The table lists volume per atom, Poisson's ratio, elastic constant C12 and elastic constant C44 for 10 crystals with the Heusler structure that contain gold. All values were calculated with PBE in VASP.

| crystal | volume per atom (Å³) | Poisson's ratio | C12 (GPa) | C44 (GPa) |
|---|---|---|---|---|
| Ni2AuSn | 14.918 | 0.4141 | 144 | 63.19 |
| Zn2AgAu | 16.101 | 0.4045 | 102 | 51.72 |
| ScZn2Au | 16.620 | 0.3379 | 90 | 67.15 |
| ScAuHg2 | 20.413 | 0.4182 | 87 | 45.91 |
| Sc2AgAu | 19.959 | 0.3414 | 80 | 46.12 |
| LiZn2Au | 15.108 | 0.3690 | 80 | 60.98 |
| AgAuPb2 | 24.512 | 0.4471 | 56 | 12.00 |
| Li2AgAu | 15.501 | 0.3636 | 48 | 34.67 |
| RbKAu2 | 34.786 | 0.2678 | 8 | 7.04 |
| CsRbAu2 | 39.570 | 0.2662 | 7 | 5.72 |

The volume per atom is largest for CsRbAu2 and smallest for Ni2AuSn, at 39.570 Å³ and 14.918 Å³ respectively. Crystals with a higher elastic constant C44 mostly have a smaller volume per atom. The trend does not hold for ScZn2Au and LiZn2Au. Although the elastic constant C44 of ScZn2Au is higher (67.15 GPa versus 60.98 GPa), its volume per atom is larger (16.620 Å³ versus 15.108 Å³). The tendency also fails for Sc2AgAu and Li2AgAu. Although Sc2AgAu has the higher elastic constant C44 of the two (46.12 GPa versus 34.67 GPa), its volume per atom is larger: 19.959 Å³ against 15.501 Å³. Split by whether they contain zinc, the crystals differ in mean volume per atom: 15.943 Å³ for those 3, 24.237 Å³ for the others.